The table below lists the elastic constant C12 and volume per atom of 8 crystals that contain indium, calculated with PBE+D3(BJ) in the unnamed plane-wave code.

\begin{tabular}{lrrr}
\hline
crystal & structure & C12 (GPa) & volume per atom (Å³) \\
\hline
InTe & R3m & 16.48 & 35.169 \\
GaInTeSe & P-6m2 & 19.62 & 29.758 \\
In8TeSe6S & R3m & 19.84 & 29.744 \\
Ga3InTe2Se2 & P3m1 & 20.29 & 28.262 \\
Ga2In2TeSe3 & P3m1 & 20.90 & 28.189 \\
Ga2In2Te3S & R3m & 22.01 & 30.096 \\
ScInGeS & P3m1 & 55.39 & 24.436 \\
ScInSiS & P3m1 & 56.34 & 23.922 \\
\hline
\end{tabular}

Crystals with a higher elastic constant C12 tend to have a smaller volume per atom. Compare Ga2In2Te3S and In8TeSe6S: the elastic constant C12 is 22.01 GPa for Ga2In2Te3S and 19.84 GPa for In8TeSe6S, so Ga2In2Te3S has the higher elastic constant C12. Its volume per atom, however, is larger: 30.096 Å³ against 29.744 Å³. Of all entries, ScInSiS has the highest elastic constant C12 (56.34 GPa) and InTe the lowest (16.48 GPa). The 4 crystals that contain sulfur have a mean elastic constant C12 of 38.40 GPa. The others have a mean of 19.32 GPa.

The calculations leave open whether each of these crystals can be made. Some exist only on paper.